### Calculated elastic constant C11 and Debye temperature of crystals that contain caesium

For 11 crystals that contain caesium, we calculated the elastic constant C11 and Debye temperature with r2SCAN, using VASP 6.6.1, and the results are collected in the table below.

| crystal | structure | C11 (GPa) | elastic Debye temperature (K) |
|---|---|---|---|
| CsCdCl3 | cubic perovskite | 64 | 223.6 |
| CsCdBr3 | cubic perovskite | 53 | 178.3 |
| CsGeI2Cl | P4/mmm | 50 | 175.7 |
| CsF | rock salt | 53 | 169.8 |
| CsPbCl3 | cubic perovskite | 59 | 161.8 |
| Cs2ReCl6 | Fm-3m | 21 | 142.5 |
| CsCdI3 | cubic perovskite | 39 | 141.9 |
| Cs2PtH6 | Fm-3m | 21 | 140.8 |
| CsPbI3 | cubic perovskite | 41 | 116.0 |
| Cs2SnI6 | Fm-3m | 15 | 100.7 |
| Cs2HfI6 | Fm-3m | 15 | 100.1 |

- Along CsCdCl3 64 GPa, CsCdBr3 53 GPa, CsCdI3 39 GPa, a series in which a single element moves down its group, the elastic constant C11 decreases step by step.
- In general, the elastic constant C11 is higher where the Debye temperature is higher, although the trend is not strict.
- Compare Cs2ReCl6 with CsPbI3. The Debye temperature is higher for Cs2ReCl6 (142.5 K against 116.0 K), but the elastic constant C11 of Cs2ReCl6 is lower (21 GPa against 41 GPa).
- Another case that runs against the trend involves CsGeI2Cl and CsPbCl3. Although the Debye temperature of CsGeI2Cl is higher (175.7 K versus 161.8 K), its elastic constant C11 (50 GPa) is lower than that of CsPbCl3 (59 GPa).
- The mean elastic constant C11 is 52 GPa among the 3 crystals that contain cadmium and 34 GPa among the rest.